# Overview of substitution energy and distance to the site's neighbours for tantalum-doped crystals that contain aluminium

Here we collect 7 tantalum-doped crystals that contain aluminium and their substitution energy and distance to the site's neighbours. Every value was calculated with PET-OMAD-S, using UPET.

```
crystal     crystal structure                      defect  substitution energy (eV)  mean distance to neighbours (Å)
ZrAl3                  I4/mmm  Ta-doped, cell of 32 atoms                      1.09                           2.8521
Ti2Al9W                P4/mmm  Ta-doped, cell of 24 atoms                      0.89                           2.8047
Ti3Al2W3C4              P-3m1  Ta-doped, cell of 48 atoms                      0.76                           2.1158
ZrAlWC                  P-6m2  Ta-doped, cell of 32 atoms                      0.30                           2.1672
Nb3Al                   Pm-3n  Ta-doped, cell of 32 atoms                      0.05                           2.9855
Nb4Al2CN                P-3m1  Ta-doped, cell of 32 atoms                     -0.06                           2.1502
TiNbAl2Ru4               R-3m  Ta-doped, cell of 32 atoms                     -0.27                           2.6316
```

There is no clear pattern linking the distance to the site's neighbours to the substitution energy in this table. For the defect energies, atoms are exchanged with the pure elements, and the defects carry no charge.